Mean nearest-neighbour distance and surface energy of films with (101) faces

For 11 films with (101) faces, the mean nearest-neighbour distance and surface energy were calculated with PET-OMat-S using UPET, and the results are collected below.

| crystal | crystal structure | film | mean nearest-neighbour distance (Å) | surface energy (J/m²) |
|---|---|---|---|---|
| In(101) | I4/mmm | 16.6 Å | 3.3340 | 0.25 |
| TiAu4(101) | I4/m | 10.1 Å | 2.7645 | 1.35 |
| La2InCu2(101) | P4/mbm | 3.5 Å | 2.7403 | 0.97 |
| Zr2Ni(101) | I4/mcm | 10.0 Å | 2.6345 | 1.63 |
| In2Ni(101) | I4/mcm | 6.3 Å | 2.6139 | 0.67 |
| MnAl(101) | P4/mmm | 10.7 Å | 2.6014 | 1.67 |
| CoSn2(101) | I4/mcm | 4.1 Å | 2.5835 | 0.72 |
| SrRh2Ge2(101) | I4/mmm | 11.8 Å | 2.5756 | 1.12 |
| V8Au(101) | I4/mmm | 5.8 Å | 2.4686 | 2.42 |
| CoMo2(101) | I4/mcm | 9.2 Å | 2.4446 | 2.87 |
| LaFe2Si2(101) | I4/mmm | 15.0 Å | 2.3978 | 1.72 |

In(101) has the largest mean nearest-neighbour distance in the table, at 3.3340 Å, and LaFe2Si2(101) the smallest, at 2.3978 Å. In general, where the surface energy is higher, the mean nearest-neighbour distance is smaller, with some exceptions. TiAu4(101) does not fit this tendency. Its surface energy is higher than that of In2Ni(101) (1.35 J/m² against 0.67 J/m²), yet its mean nearest-neighbour distance is larger (2.7645 Å against 2.6139 Å). Zr2Ni(101) and CoSn2(101) are a further exception. Zr2Ni(101) has the higher surface energy (1.63 J/m² against 0.72 J/m²), yet its mean nearest-neighbour distance is larger (2.6345 Å against 2.5835 Å).